For 8 crystals of space group P4/mmm the calculated densities of states near the Fermi level are given below. The calculations used PBEsol+D3 and were run in GPAW. The structures used here come from earlier relaxations with PBEsol. The mean atomic mass column comes from the formulas, not from the calculations. Calculations of this kind do not show whether all of these crystals can be made. Some of them exist only on paper.

\begin{tabular}{lrr}
\hline
crystal & DOS within 0.2 eV of the Fermi level (states/eV per atom) & mean atomic mass (u) \\
\hline
CdHg3Te3Se & 0.51 & 147 \\
Lu6ZnInC2 & 0.70 & 125 \\
LiCu4Bi2P & 0.38 & 89 \\
SrMg2Pb & 0.51 & 86 \\
SrMg2Tl & 0.54 & 85 \\
SrMg2In & 0.51 & 63 \\
Ba2LiSbO4 & 0.43 & 58 \\
SrMg2Al & 0.63 & 41 \\
\hline
\end{tabular}

In this table I see no clear relation between mean atomic mass and density of states near the Fermi level. The highest density of states near the Fermi level in the table belongs to Lu6ZnInC2 (0.70 states/eV per atom), the lowest to LiCu4Bi2P (0.38 states/eV per atom).